## Computed bulk modulus and formation energy for crystals of space group P4/mmm

This table gives the bulk modulus and formation energy of 10 crystals of space group P4/mmm. All values were calculated with MACE-MPA-0 using MACE 0.3.16.

<table>
<tr><th>crystal</th><th>bulk modulus (GPa)</th><th>formation energy (eV/atom)</th></tr>
<tr><td>Co3Pt2W5</td><td>312.18</td><td>−0.05</td></tr>
<tr><td>Nb2MnFe</td><td>208.27</td><td>−0.11</td></tr>
<tr><td>FeNi4Ir2Ge</td><td>220.72</td><td>−0.11</td></tr>
<tr><td>InAgPt6</td><td>181.61</td><td>−0.16</td></tr>
<tr><td>MgAlNi6C2</td><td>176.15</td><td>−0.20</td></tr>
<tr><td>Rb6BiAs</td><td>12.53</td><td>−0.25</td></tr>
<tr><td>AuPd2Sn</td><td>124.53</td><td>−0.36</td></tr>
<tr><td>MgZr2P3Cl</td><td>91.53</td><td>−1.03</td></tr>
<tr><td>Mg5ZnS6</td><td>71.59</td><td>−1.27</td></tr>
<tr><td>AlPb2SbO6</td><td>145.48</td><td>−1.77</td></tr>
</table>

I obtain the highest formation energy for Co3Pt2W5, with −0.05 eV/atom, and the lowest for AlPb2SbO6, with −1.77 eV/atom. In general, the bulk modulus is higher where the formation energy is higher, though not in every case. This does not hold for Rb6BiAs and AlPb2SbO6. Although the formation energy of Rb6BiAs is higher (−0.25 eV/atom compared with −1.77 eV/atom), its bulk modulus of 12.53 GPa is lower than the 145.48 GPa of AlPb2SbO6.